Below you'll find 15 films with (001) faces that contain oxygen with their electron affinity and band gap. These are calculated values. The method was PBEsol, run in Quantum ESPRESSO 7.5.

```
crystal       crystal structure                   film  electron affinity (eV)  band gap (eV)
Li2CO3(001)                C2/c                  8.4 Å                     1.0          5.064
BeO(001)               P4_2/mnm                  4.0 Å                     1.9          4.806
SiO2(001)                     –  9 Å, O at the surface                     4.4          3.670
CaMoO4(001)              I4_1/a                  5.7 Å                     3.7          3.633
SrZrO3(001)                Pnma                  5.8 Å                     2.0          3.415
LiScO2(001)            P4_12_12                  6.6 Å                     1.6          3.396
ZnWO4(001)                 P2/c                  9.8 Å                     4.9          2.883
TiO2(001)                  Pnma                 18.0 Å                     4.0          2.683
LaGaO3(001)                Pnma                  8.3 Å                     3.3          2.682
HfGeO4(001)                P2/c                  4.9 Å                     3.1          2.633
AlGaO3(001)                C2/m                  5.6 Å                     4.6          2.153
GeSnO4(001)              P2_1/c                  7.4 Å                     6.5          0.931
ZnSn2O5(001)               Cmcm                 10.3 Å                     5.8          0.841
Zr2N2O(001)                Pnma                 16.8 Å                     4.1          0.801
LiInO2(001)            I4_1/amd                  4.6 Å                     4.6          0.713
```

Electron affinity and band gap mostly move in opposite directions. Where the electron affinity is larger, the band gap is usually smaller. Compare SiO2(001) with HfGeO4(001). SiO2(001) has the larger electron affinity of the two, 4.4 eV against 3.1 eV. Its band gap is still larger, 3.670 eV against 2.633 eV.

GeSnO4(001) has the largest electron affinity in the table, at 6.5 eV. Li2CO3(001) has the smallest, at 1.0 eV. 3 crystals in the table contain lithium. Their mean electron affinity is 2.4 eV, against 4.0 eV for the others.